Calculated elastic constant C44 and elastic constant C12 of crystals of four elements

The table holds calculated elastic constant C44 and elastic constant C12 for 8 crystals of four elements. The method was PBE, and the program was Quantum ESPRESSO.

| crystal | structure | C44 (GPa) | C12 (GPa) |
|---|---|---|---|
| NbAlPb2O6 | P4/mmm | 101.8 | 106.5 |
| AlB2AsP2 | P3m1 | 73.2 | 44.3 |
| Zn3Si2GeN6 | P31m | 69.9 | 107.9 |
| Zn4SiSnO8 | F-43m | 63.1 | 145.9 |
| CuSnPF | P4/mmm | 20.4 | 30.5 |
| Sr2CaMoO6 | Fm-3m | 12.8 | 55.2 |
| SrLi4Se2Br2 | P4/mmm | 6.4 | 14.0 |
| Cs2Rb2PCl | R-3m | 4.7 | 6.8 |

Sort the crystals by elastic constant C12. The elastic constant C44 then mostly grows as well. So a higher elastic constant C12 tends to mean a higher elastic constant C44. The trend has exceptions. One is Zn4SiSnO8. Its elastic constant C12 is 145.9 GPa, above the 106.5 GPa of NbAlPb2O6. But its elastic constant C44, 63.1 GPa, is lower than the 101.8 GPa of NbAlPb2O6. The elastic constant C44 ranges from 4.7 GPa for Cs2Rb2PCl to 101.8 GPa for NbAlPb2O6.